**Crystals that contain thallium compared by volume per atom and band gap**

For 8 crystals that contain thallium, the table gives the volume per atom and band gap as calculated with LDA in GPAW 26.7.0. The column of mean atomic mass needs no calculation. We read it off the formula.

```
crystal,volume per atom (Å³),band gap (eV),mean atomic mass (u)
Al2TlP3 (I-4m2),21.878,1.13,58.5
RbTlO2 (R-3m),15.910,1.05,80.5
LuTlS2 (R-3m),23.067,0.90,110.9
LuTlSe2 (R-3m),25.681,0.63,134.3
Cs2TlNiF6 (Fm-3m),16.494,0.00,64.3
TlCuSe2 (I-42d),24.223,0.00,106.5
AlTlAsP (R3m),24.165,0.00,84.3
InTlCo4 (P-6m2),13.220,0.00,92.5
```

We see no clear link between the band gap and the mean atomic mass here.

With LDA, volumes usually come out slightly too small. This raises the densities slightly.